Band gap, mean nearest-neighbour distance and density across crystals that contain magnesium

I ran PBE+U calculations in the unnamed plane-wave code for 14 crystals that contain magnesium. The table gives their band gap, mean nearest-neighbour distance and density. The mean atomic mass was not calculated. It is read off from the formula of each crystal.

```
crystal             band gap (eV)  mean nearest-neighbour distance (Å)  mean atomic mass (u)  density (g/cm³)
MgV2O6 (Amm2)               2.324                                1.767                 24.69             2.66
MgTaVO6 (Amm2)              2.279                                1.808                 39.13             4.01
MgTa2O6 (Amm2)              3.700                                1.882                 53.58             5.06
Mg2ZrTiO6 (I4/m)            2.513                                2.030                 28.37             4.03
Mg7ZnO8 (Cmmm)              3.833                                2.118                 22.72             3.89
MgO (rock salt)             4.453                                2.127                 20.15             3.48
Mg7ZnSe8 (Cmmm)             0.968                                2.730                 54.21             4.34
Mg3Al (Cu3Au type)          0.000                                3.100                 24.97             1.97
Mg3Cd (Cu3Au type)          0.000                                3.152                 46.33             3.48
Mg3Sc (Cu3Au type)          0.000                                3.195                 29.47             2.12
CaYMg4 (F-43m)              0.000                                3.223                 37.70             2.32
LuMg3 (Cu3Au type)          0.000                                3.260                 61.97             4.20
CaLaMg4 (F-43m)             0.000                                3.274                 46.03             2.70
TmMg3 (Cu3Au type)          0.000                                3.360                 60.46             3.74
```

TmMg3 comes out with the largest mean nearest-neighbour distance, 3.360 Å. At the other end is MgV2O6, with 1.767 Å. Crystals with a larger band gap mostly have a smaller mean nearest-neighbour distance. It is a tendency, not a strict rule. Compare MgO with MgV2O6. MgO has the larger band gap of the two, 4.453 eV against 2.324 eV. Its mean nearest-neighbour distance is still larger, 2.127 Å against 1.767 Å.